We calculated the ionisation energy, band gap and electron affinity of 12 films with (11-20) faces with PW91 as implemented in GPAW 26.7.0, and the values are collected in the table. These calculations were performed on structures previously relaxed with r2SCAN.

\begin{tabular}{lrrrrr}
\hline
crystal & crystal structure & film & ionisation energy (eV) & band gap (eV) & electron affinity (eV) \\
\hline
MgO(11-20) & wurtzite & 16.5 Å & 5.66 & 3.27 & 2.385 \\
HfSiC2(11-20) & P3m1 & 8.4 Å & 3.84 & 1.22 & 2.620 \\
Zn2BeSeS2(11-20) & P3m1 & 3.7 Å & 6.30 & 3.24 & 3.064 \\
KCrS2(11-20) & R-3m & 7.2 Å & 3.41 & 0.19 & 3.221 \\
Mg2SeS(11-20) & – & 8 Å, S at the surface & 6.48 & 3.04 & 3.446 \\
Mg2TeSe(11-20) & – & 8 Å, Te at the surface & 6.15 & 2.70 & 3.450 \\
MgSe(11-20) & – & 8 Å, Se at the surface & 6.41 & 2.87 & 3.543 \\
InSb(11-20) & wurtzite & 9.4 Å & 4.67 & 1.09 & 3.584 \\
GeSn2Te2Se(11-20) & P3m1 & 8.5 Å & 4.80 & 0.79 & 4.009 \\
ZnSiN2(11-20) & P3m1 & 9.1 Å & 5.08 & 1.05 & 4.022 \\
B3SbAs2(11-20) & P3m1 & 3.5 Å & 5.25 & 1.11 & 4.138 \\
AlInSbP(11-20) & R3m & 6.5 Å & 5.02 & 0.49 & 4.532 \\
\hline
\end{tabular}

Of the crystals in the table, MgO(11-20) had the largest band gap (3.27 eV) and KCrS2(11-20) the smallest band gap (0.19 eV). On the whole, the ionisation energy and the band gap rose together: crystals whose ionisation energy was higher mostly also had a larger band gap. Compared with MgO(11-20), MgSe(11-20) had a higher ionisation energy (6.41 eV against 5.66 eV) but a smaller band gap (2.87 eV against 3.27 eV), contrary to the trend.